The table below lists the mean nearest-neighbour distance, formation energy and density of 8 crystals of space group I4_1/amd. All values were calculated with PET-MAD-S 1.6 in UPET.

```
crystal   mean nearest-neighbour distance (Å)  formation energy (eV/atom)  density (g/cm³)
BaNa4N2                                  2.43                       0.002             2.83
CaSi2                                    2.55                      -0.407             2.60
NbCu                                     2.64                       0.254             8.62
ScCuSe2                                  2.66                      -1.160             5.51
ScAuSe2                                  2.72                      -1.064             7.40
ScAgSe2                                  2.72                      -1.255             5.78
Li2AgSn2                                 2.75                      -0.326             5.69
ThPb                                     3.30                      -0.463            11.99
```

The density and the mean nearest-neighbour distance mostly move in the same direction. A crystal with a higher density usually also has a larger mean nearest-neighbour distance. Comparing NbCu with Li2AgSn2 shows an exception. The density of NbCu is higher (8.62 g/cm³ against 5.69 g/cm³), while its mean nearest-neighbour distance is smaller (2.64 Å against 2.75 Å).